I ran r2SCAN calculations in VASP for 6 crystals of space group P-4m2 that contain nitrogen. The table gives the resulting effective electron mass and band gap for each of them. I took crystal structures that had already been relaxed with PBEsol.

```
crystal  electron mass (mₑ)  band gap (eV)
YScN2                 0.766           2.17
AlBN2                 0.420           3.61
YAlN2                 0.320           1.30
YGaN2                 0.236           0.83
YInN2                 0.234           0.93
InBN2                 0.187           1.12
```

On the whole, effective electron mass rises with band gap in this table, though not in every case. There are exceptions, such as InBN2 and YGaN2: InBN2 has the larger band gap (1.12 eV against 0.83 eV), yet its effective electron mass is smaller (0.187 mₑ against 0.236 mₑ). The largest band gap in the table belongs to AlBN2 (3.61 eV), the smallest to YGaN2 (0.83 eV).